# Calculated surface energy and mean nearest-neighbour distance: films that contain cadmium

Calculated surface energy and mean nearest-neighbour distance of 19 films that contain cadmium are given below. Method: Stillinger-Weber. Program: LAMMPS.

<table>
<tr><th>crystal</th><th>crystal structure</th><th>film</th><th>surface energy (J/m²)</th><th>mean nearest-neighbour distance (Å)</th></tr>
<tr><td>CdTe(110)</td><td>zinc blende</td><td>11.4 Å</td><td>0.551</td><td>2.82</td></tr>
<tr><td>ZnCd2SeS2(010)</td><td>Imm2</td><td>6.1 Å</td><td>0.930</td><td>2.44</td></tr>
<tr><td>CdS(110)</td><td>zinc blende</td><td>10.5 Å</td><td>0.919</td><td>2.53</td></tr>
<tr><td>Cd3Te2Se(010)</td><td>Imm2</td><td>20.6 Å</td><td>0.613</td><td>2.69</td></tr>
<tr><td>ZnCdSe2(010)</td><td>Pmc2_1</td><td>21.6 Å</td><td>0.715</td><td>2.50</td></tr>
<tr><td>Zn2Cd3S5(010)</td><td>Cm</td><td>8.1 Å</td><td>1.002</td><td>2.41</td></tr>
<tr><td>Cd5Te2S3(100)</td><td>I-4m2</td><td>8.8 Å</td><td>0.722</td><td>2.61</td></tr>
<tr><td>ZnCd2Se3(100)</td><td>I-4m2</td><td>8.5 Å</td><td>0.821</td><td>2.54</td></tr>
<tr><td>ZnCd2S3(100)</td><td>C2</td><td>18.0 Å</td><td>1.003</td><td>2.42</td></tr>
<tr><td>CdHg2Se2S(100)</td><td>Cmc2_1</td><td>6.4 Å</td><td>0.547</td><td>2.57</td></tr>
<tr><td>ZnCdTeSe(11-20)</td><td>P3m1</td><td>8.7 Å</td><td>0.748</td><td>2.55</td></tr>
<tr><td>ZnCd2Se2S(010)</td><td>Cm</td><td>8.4 Å</td><td>0.871</td><td>2.46</td></tr>
<tr><td>CdHg2Te3(010)</td><td>Imm2</td><td>6.9 Å</td><td>0.421</td><td>2.80</td></tr>
<tr><td>Cd4HgS5(11-20)</td><td>R3m</td><td>8.4 Å</td><td>0.867</td><td>2.53</td></tr>
<tr><td>ZnCdHgS3(010)</td><td>Cm</td><td>8.1 Å</td><td>0.898</td><td>2.41</td></tr>
<tr><td>ZnCdHg2S4(010)</td><td>Cm</td><td>10.3 Å</td><td>0.824</td><td>2.44</td></tr>
<tr><td>ZnCd4Se2S3(100)</td><td>Imm2</td><td>8.2 Å</td><td>0.874</td><td>2.48</td></tr>
<tr><td>CdZnS2(11-20)</td><td>P3m1</td><td>8.0 Å</td><td>1.012</td><td>2.38</td></tr>
<tr><td>Zn3CdHg2Se6(010)</td><td>Cm</td><td>6.3 Å</td><td>0.701</td><td>2.50</td></tr>
</table>

CdTe(110) has the largest mean nearest-neighbour distance in the table (2.82 Å), CdZnS2(11-20) the smallest (2.38 Å). In most cases, the larger the mean nearest-neighbour distance, the lower the surface energy. CdS(110) and ZnCdHg2S4(010) depart from this. The mean nearest-neighbour distance of CdS(110) is larger (2.53 Å against 2.44 Å), but its surface energy is higher (0.919 J/m² against 0.824 J/m²). Compared with Zn3CdHg2Se6(010), ZnCd2Se3(100) too has the larger mean nearest-neighbour distance (2.54 Å against 2.50 Å) but a surface energy that is higher (0.821 J/m² against 0.701 J/m²).